The table lists effective electron mass and band gap for 7 crystals that contain tin, calculated with PBE+rVV10L in VASP 6.6.1. All calculations used structures relaxed earlier with PBE. Unlike the other columns, the mean atomic mass is taken from the formula.

```
crystal    structure  electron mass (mₑ)  mean atomic mass (u)  band gap (eV)
Ge2SnN4       P2_1/m               0.164                 45.71            0.9
TiSnPb2O6        R3m               0.949                 67.70            2.5
ZnSnO3          C2/m               0.244                 46.42            1.5
Zn2SiSnO6         Cm               0.284                 37.35            1.8
HfSnS4          Imma               0.178                 70.91            0.3
Si3SnC4        P-43m               0.572                 31.38            1.7
TiSnPb2O6       P4mm               0.524                 67.70            2.1
```

Where the band gap is larger, the effective electron mass is mostly larger as well. Compared with HfSnS4, Ge2SnN4 has the larger band gap (0.9 eV against 0.3 eV), yet its effective electron mass of 0.164 mₑ is smaller than the 0.178 mₑ of HfSnS4.

TiSnPb2O6 (R3m) has the largest band gap (2.5 eV), HfSnS4 the smallest band gap (0.3 eV). For the 4 crystals that contain oxygen, the band gap averages 2.0 eV. The remaining crystals average 1.0 eV.